**Crystals of space group C2/m: minimum direct gap and effective electron mass**

Below are minimum direct gap and effective electron mass of 6 crystals of space group C2/m, calculated with LDA using SIESTA. The structures were relaxed with PBE beforehand.

| crystal | minimum direct gap (eV) | electron mass (mₑ) |
|---|---|---|
| Li2AlGaO4 | 4.64 | 0.46 |
| AlInO3 | 2.24 | 0.28 |
| CaZn2SnO4 | 1.37 | 0.28 |
| Sc3In2N5 | 1.31 | 0.50 |
| GaInO3 | 1.22 | 0.19 |
| Sc4GaInN6 | 0.95 | 0.47 |

Sorting by the minimum direct gap does not sort the effective electron mass in any clear way.